# Notes on point defects in crystals that contain carbon: gap between filled and empty levels and defect formation energy

This table gives the gap between filled and empty levels and defect formation energy of 11 point defects in crystals that contain carbon. The values are results of calculations with PBEsol in Quantum ESPRESSO.

```json
[
  {"crystal": "Si4Ge3Sn2C3", "crystal structure": "P3m1", "defect": "Sn-on-Ge antisite (site 2 of 3), cell of 36 atoms", "gap between filled and empty levels (eV)": 0.000, "defect formation energy (eV)": 1.11},
  {"crystal": "TiSi4C5", "crystal structure": "R3m", "defect": "Ti-on-Si antisite (site 2 of 4), cell of 40 atoms", "gap between filled and empty levels (eV)": 1.137, "defect formation energy (eV)": 1.19},
  {"crystal": "NiCO3", "crystal structure": "R-3c", "defect": "H interstitial, cell of 41 atoms", "gap between filled and empty levels (eV)": 0.000, "defect formation energy (eV)": 1.31},
  {"crystal": "Si5PbC6", "crystal structure": "Cm", "defect": "C vacancy (site 2 of 6), cell of 23 atoms", "gap between filled and empty levels (eV)": 0.857, "defect formation energy (eV)": 1.63},
  {"crystal": "K2PtC2", "crystal structure": "P-3m1", "defect": "Pt vacancy, cell of 29 atoms", "gap between filled and empty levels (eV)": 0.997, "defect formation energy (eV)": 2.02},
  {"crystal": "KLaC4", "crystal structure": "C2", "defect": "C vacancy (5-fold site), cell of 23 atoms", "gap between filled and empty levels (eV)": 0.335, "defect formation energy (eV)": 2.29},
  {"crystal": "ScInCS", "crystal structure": "P3m1", "defect": "S vacancy, cell of 35 atoms", "gap between filled and empty levels (eV)": 0.854, "defect formation energy (eV)": 3.75},
  {"crystal": "Al4C3", "crystal structure": "R-3m", "defect": "Al interstitial, +1.5% biaxial strain in the (0001) plane, cell of 50 atoms", "gap between filled and empty levels (eV)": 0.000, "defect formation energy (eV)": 3.82},
  {"crystal": "Nb2SeCO2", "crystal structure": "P2_1", "defect": "Nb vacancy (next to 1 C and 3 O), cell of 23 atoms", "gap between filled and empty levels (eV)": 0.000, "defect formation energy (eV)": 4.44},
  {"crystal": "SiC5", "crystal structure": "P3m1", "defect": "C interstitial, +0.75% biaxial strain in the (0001) plane, cell of 55 atoms", "gap between filled and empty levels (eV)": 0.000, "defect formation energy (eV)": 4.61},
  {"crystal": "SiC", "crystal structure": "P6_3mc", "defect": "Si vacancy (site 1 of 3), cell of 47 atoms", "gap between filled and empty levels (eV)": 0.449, "defect formation energy (eV)": 6.66}
]
```

Compare the S vacancy in ScInCS and the Al interstitial in Al4C3. Their defect formation energy is nearly the same, 3.75 eV and 3.82 eV. Their gap between filled and empty levels, however, differs clearly: 0.854 eV and 0.000 eV. In this table, the defect formation energy and the gap between filled and empty levels show no clear relation. Here the defects carry no charge. Their energies are referenced to the pure elements, with which atoms are exchanged.